Comparing density of states near the Fermi level, lattice parameter a and band gap across crystals of space group F-43m

Below are 6 crystals of space group F-43m. Their density of states near the Fermi level, lattice parameter a and band gap come from calculations with MS2, run in GPAW 26.7.0. The mean atomic mass follows from the formula alone. No calculation of the crystal is needed for it.

```
crystal  DOS within 0.2 eV of the Fermi level (states/eV per atom)  mean atomic mass (u)  a (Å)  band gap (eV)
Li2GaIr                                                        0.3                  69.0  5.934           0.00
Li2GaPt                                                        0.3                  69.7  6.002           0.00
Li2GaPd                                                        0.4                  47.5  6.031           0.00
Li2GaAu                                                        0.3                  70.1  6.154           0.00
LiCd2Ge                                                        0.4                  76.1  6.708           0.00
Ca2LiGe                                                        0.6                  39.9  7.296           0.00
```

Of all the crystals here, Ca2LiGe has the largest lattice parameter a, with 7.296 Å. The smallest lattice parameter a is found for Li2GaIr, with 5.934 Å. Compare the columns for density of states near the Fermi level and lattice parameter a. Where the density of states near the Fermi level is higher, the lattice parameter a is mostly larger too. Not every pair fits. Compare Li2GaPd (density of states near the Fermi level 0.4 states/eV per atom, lattice parameter a 6.031 Å) with Li2GaAu (density of states near the Fermi level 0.3 states/eV per atom, lattice parameter a 6.154 Å). The density of states near the Fermi level is higher for Li2GaPd, and yet the lattice parameter a is smaller.